Calculated band gaps of crystals that contain zinc

Given: the band gaps of 9 crystals that contain zinc, as calculated with SCAN in GPAW. The structures had been relaxed beforehand with a different method, PBEsol. The mean atomic mass is not a calculated result. It follows from the formula.

<table>
<tr><th>crystal</th><th>band gap (eV)</th><th>mean atomic mass (u)</th></tr>
<tr><td>ZnPd2Bi (Heusler)</td><td>0.000</td><td>122</td></tr>
<tr><td>Mg2ZnCdTe4 (Pm)</td><td>1.661</td><td>92</td></tr>
<tr><td>ZnSe (wurtzite)</td><td>1.875</td><td>72</td></tr>
<tr><td>ZnSe (zinc blende)</td><td>1.844</td><td>72</td></tr>
<tr><td>Mg2ZnCdSe4 (Pm)</td><td>1.912</td><td>68</td></tr>
<tr><td>ZnS (zinc blende)</td><td>2.716</td><td>49</td></tr>
<tr><td>MgZn3S4 (P3m1)</td><td>2.899</td><td>44</td></tr>
<tr><td>MgZnO2 (R-3m)</td><td>3.296</td><td>30</td></tr>
<tr><td>Mg3ZnO4 (Pm-3m)</td><td>2.950</td><td>25</td></tr>
</table>

The largest band gap belongs to MgZnO2, at 3.296 eV, and the smallest band gap to ZnPd2Bi, at 0.000 eV. Where the band gap is larger, the mean atomic mass tends to be lower. Compare MgZnO2 and Mg3ZnO4: MgZnO2 has the larger band gap (3.296 eV, 2.950 eV), but the higher mean atomic mass (30 u, 25 u). For the 5 crystals that contain magnesium, the mean band gap is 2.544 eV. For the rest it is 1.609 eV.